The table below lists the formation energy and volume per atom of 9 crystals that contain barium, as calculated with MACE-MPA-0 in MACE 0.3.16. The mean atomic mass is included for reference. It is derived from the composition, not calculated.

| crystal | structure | mean atomic mass (u) | formation energy (eV/atom) | volume per atom (Å³) |
|---|---|---|---|---|
| Ba8Bi2AsP | Amm2 | 135.21 | -0.754 | 41.51 |
| Ba6TeCN2 | P-6m2 | 99.16 | -0.192 | 31.97 |
| BaCu2As2 | I4/mmm | 82.85 | -0.505 | 21.22 |
| Ba2SrHf3O9 | Cmmm | 69.45 | -3.525 | 14.64 |
| BaNbNO2 | P4mm | 55.25 | -2.276 | 14.89 |
| Ba2SrZr2SnO9 | P3m1 | 53.83 | -3.036 | 14.91 |
| Ba3ZrTi2O9 | Pmm2 | 49.53 | -3.271 | 14.18 |
| BaSrTi2O6 | I4mm | 41.67 | -3.255 | 12.88 |
| BaTiSi3O9 | P-6c2 | 29.53 | -3.110 | 13.87 |

The volume per atom and the mean atomic mass tend to increase together: where the volume per atom is larger, the mean atomic mass is mostly higher too. An exception is Ba2SrZr2SnO9 compared with Ba2SrHf3O9: its volume per atom is larger, 14.91 Å³ against 14.64 Å³, yet its mean atomic mass, 53.83 u, is lower than the 69.45 u of Ba2SrHf3O9. At the upper end of the volume per atom values stands Ba8Bi2AsP, with 41.51 Å³. At the lower end stands BaSrTi2O6, with 12.88 Å³. The 6 crystals that contain oxygen have a mean volume per atom of 14.23 Å³, against 31.57 Å³ for the remaining entries.